## Computed Young's modulus and bulk modulus of crystals of space group P2_1/m

All 10 crystals of space group P2_1/m in the table were run through SevenNet with SevenNet-0 to obtain their Young's modulus and bulk modulus.

| crystal | Young's modulus (GPa) | bulk modulus (GPa) |
|---|---|---|
| Pd2SiGe | 59.36 | 117.8 |
| Zr2TiN3 | 288.60 | 269.4 |
| Ni2SiGe | 96.19 | 146.6 |
| NiPdSiGe | 73.19 | 138.4 |
| Pt2SiGe | 35.97 | 119.3 |
| CoNiSiGe | 90.84 | 144.3 |
| NiPt3Si4 | 90.48 | 160.8 |
| CoPt3Si4 | 98.08 | 168.2 |
| NbVC | 183.24 | 177.4 |
| HfTiCu3 | 73.59 | 134.4 |

There is a general tendency for a higher bulk modulus to come with a higher Young's modulus. An exception is NiPdSiGe against HfTiCu3. Its bulk modulus is higher (138.4 GPa against 134.4 GPa), yet its Young's modulus is lower (73.19 GPa against 73.59 GPa).

Looking down the Young's modulus column, the values run from 35.97 GPa for Pt2SiGe to 288.60 GPa for Zr2TiN3. Each step down the group reduces the Young's modulus, as the series Ni2SiGe 96.19 GPa, Pd2SiGe 59.36 GPa, Pt2SiGe 35.97 GPa shows.